# Distance to the site's neighbours, density of states near the Fermi level and substitution energy of selenium-doped crystals that contain nitrogen

Here are the distance to the site's neighbours, density of states near the Fermi level and substitution energy I got for 13 selenium-doped crystals that contain nitrogen. All values were calculated in VASP with r2SCAN.

| crystal | crystal structure | defect | mean distance to neighbours (Å) | DOS within 0.4 eV of the Fermi level (states/eV per atom) | substitution energy (eV) |
|---|---|---|---|---|---|
| AlInSbN | R3m | Se-doped, cell of 28 atoms | 2.5664 | 0.2 | -1.77 |
| In8As5N3 | I-4m2 | Se-doped, cell of 32 atoms | 2.7081 | 0.1 | -0.94 |
| Al2PN | R-3m | Se-doped, cell of 28 atoms | 2.5183 | 0.2 | 0.28 |
| Al4PN3 | P3m1 | Se-doped, cell of 32 atoms | 2.4052 | 0.1 | 0.58 |
| YIn3N4 | Pm-3m | Se-doped, cell of 32 atoms | 2.6205 | 0.0 | 1.66 |
| TiTaCN | R3m | Se-doped, cell of 28 atoms | 2.4959 | 0.4 | 3.48 |
| Zr4CN3 | P2/m | Se-doped, cell of 32 atoms | 2.5437 | 0.2 | 3.56 |
| ZrTiCN | R3m | Se-doped, cell of 28 atoms | 2.4967 | 0.3 | 3.57 |
| HfTi2CN2 | I4/mmm | Se-doped, cell of 30 atoms | 2.4682 | 0.4 | 3.62 |
| Ti2InN | P6_3/mmc | Se-doped, cell of 32 atoms | 2.3718 | 0.6 | 3.99 |
| Ta6C2N | P312 | Se-doped, cell of 27 atoms | 2.4106 | 0.3 | 4.32 |
| Ti2AlN | P6_3/mmc | Se-doped, cell of 32 atoms | 2.3257 | 0.4 | 5.06 |
| NbN | NiAs type | Se-doped, cell of 36 atoms | 2.4107 | 0.2 | 5.76 |

Crystals with a larger distance to the site's neighbours mostly had a lower substitution energy. This did not hold for Se-doped ZrTiCN compared with Se-doped Al4PN3. With a larger distance to the site's neighbours of 2.4967 Å against 2.4052 Å, Se-doped ZrTiCN still had a higher substitution energy, 3.57 eV against 0.58 eV. Se-doped Al4PN3 and Se-doped NbN had nearly the same distance to the site's neighbours (2.4052 Å and 2.4107 Å) but clearly different substitution energy: 0.58 eV against 5.76 eV. Of all the crystals in the table, Se-doped In8As5N3 came out with the largest distance to the site's neighbours, 2.7081 Å, while Se-doped Ti2AlN came out with the smallest distance to the site's neighbours, 2.3257 Å. All defects were treated as neutral, with energies referenced to exchanging atoms with the pure elements.